# Crystals of space group R-3: calculated Young's modulus, mean nearest-neighbour distance, Poisson's ratio and elastic constant C44

Listed below are 15 crystals of space group R-3 together with their Young's modulus, mean nearest-neighbour distance, Poisson's ratio and elastic constant C44. These values were obtained from PET-OMAD-S calculations in UPET.

| crystal | Young's modulus (GPa) | mean nearest-neighbour distance (Å) | Poisson's ratio | C44 (GPa) |
|---|---|---|---|---|
| MgNiO3 | 229 | 1.89 | 0.28 | 93 |
| TiNbAl10 | 162 | 2.75 | 0.21 | 85 |
| CaMgSi2O6 | 219 | 1.85 | 0.24 | 49 |
| SnPb6S7 | 66 | 2.91 | 0.29 | 46 |
| Si | 107 | 2.36 | 0.28 | 37 |
| CaCdC2O6 | 87 | 1.50 | 0.34 | 35 |
| CuAg4AuSn6 | 48 | 2.73 | 0.39 | 28 |
| MgTiSe3 | 68 | 2.56 | 0.32 | 27 |
| NaNbO3 | 99 | 1.99 | 0.29 | 27 |
| CuAu5Sn6 | 68 | 2.73 | 0.37 | 27 |
| Sb3Se8 | 40 | 2.60 | 0.34 | 26 |
| ZnGeO3 | 146 | 1.90 | 0.37 | 24 |
| Li2NbSbSe6 | 47 | 2.57 | 0.31 | 23 |
| AlInSe3 | 68 | 2.57 | 0.34 | 18 |
| LiAsF6 | 36 | 1.81 | 0.14 | 18 |

The data indicate that elastic constant C44 and Young's modulus tend to increase together. A higher elastic constant C44 is mostly accompanied by a higher Young's modulus. The tendency is not followed by SnPb6S7 and ZnGeO3. Here SnPb6S7 has the higher elastic constant C44, 46 GPa compared with 24 GPa, while its Young's modulus of 66 GPa is lower than the value of 146 GPa for ZnGeO3. Averaged over the 3 crystals that contain magnesium, the elastic constant C44 is 56 GPa. For the others, the average is 33 GPa.